Calculated minimum direct gaps for a set of crystals that contain gallium

For 14 crystals that contain gallium, the minimum direct gaps listed in the table are results of calculations carried out with FLEUR MaX-R8.1 at the PBEsol level. The geometries entering these calculations stem from an earlier relaxation with PBE. Mean atomic masses are included for reference and follow from the formulas rather than from any calculation. Calculations of this kind do not show whether all of these crystals can be made, and some of them exist only on paper.

```
crystal    structure  mean atomic mass (u)  minimum direct gap (eV)
Al3GaO6          R-3                 24.67                     4.54
ZnGa2O4       spinel                 38.40                     2.39
TiTaGaO6      P4_2nm                 43.84                     1.74
Sc3GaN4         R-3m                 32.58                     1.53
GaAlP2          P3m1                 39.66                     1.45
Ga3AlN4         R-3m                 36.52                     1.38
Y3GaN4          P3m1                 49.06                     1.25
NbGaC2        P6_3mc                 46.66                     0.92
AlGaIn2N4         Cm                 47.80                     0.69
Sc2GaN3       I4/mmm                 33.61                     0.46
Ga4As3P         Pmm2                 66.83                     0.40
Y3GaN4         P-43m                 49.06                     0.36
Ga2InN3        P-3m1                 49.38                     0.30
AlGaSbP          R3m                 62.36                     0.26
```

In most of these crystals a larger minimum direct gap is matched by a lower mean atomic mass, although this holds as a tendency rather than a rule. A counterexample is provided by TiTaGaO6, whose minimum direct gap is larger than that of Sc2GaN3 (1.74 eV against 0.46 eV) while its mean atomic mass is higher (43.84 u against 33.61 u). A further exception is found in ZnGa2O4 and Sc3GaN4: ZnGa2O4 has the larger minimum direct gap (2.39 eV against 1.53 eV), yet its mean atomic mass of 38.40 u is higher than the 32.58 u of Sc3GaN4. The 3 crystals that contain oxygen have a mean minimum direct gap of 2.89 eV, compared with 0.82 eV for the remainder. The minimum direct gap spans the range from 0.26 eV for AlGaSbP to 4.54 eV for Al3GaO6.